For 6 point defects in crystals that contain titanium, gap between filled and empty levels and maximum atomic spin moment were calculated with WC, using GPAW. The results are tabulated below. Before this step, each structure was relaxed with r2SCAN.

<table>
<tr><th>crystal</th><th>crystal structure</th><th>defect</th><th>gap between filled and empty levels (eV)</th><th>max. spin moment of an atom (μB)</th></tr>
<tr><td>SrTi2PbO6</td><td>Pmm2</td><td>8.33% N</td><td>0.11</td><td>0.2</td></tr>
<tr><td>HfTiAl4O10</td><td>Amm2</td><td>5% N</td><td>0.10</td><td>0.2</td></tr>
<tr><td>Li2Ti6O13</td><td>C2/m</td><td>7.69% N</td><td>0.08</td><td>0.3</td></tr>
<tr><td>TiSiO4</td><td>F-43m</td><td>Nb-doped, cell of 24 atoms</td><td>0.00</td><td>0.5</td></tr>
<tr><td>BaTiSi3O9</td><td>P-6c2</td><td>Li interstitial, cell of 29 atoms</td><td>0.06</td><td>0.7</td></tr>
<tr><td>MgTiO3</td><td>–</td><td>Ti-on-Mg antisite, sheet, cell of 30 atoms</td><td>0.00</td><td>0.7</td></tr>
</table>

A larger gap between filled and empty levels generally goes with a smaller maximum atomic spin moment, though not in every case. The tendency does not hold for the Li interstitial in BaTiSi3O9 and Nb-doped TiSiO4. Despite a larger gap between filled and empty levels (0.06 eV against 0.00 eV), the Li interstitial in BaTiSi3O9 has a larger maximum atomic spin moment, 0.7 μB against 0.5 μB.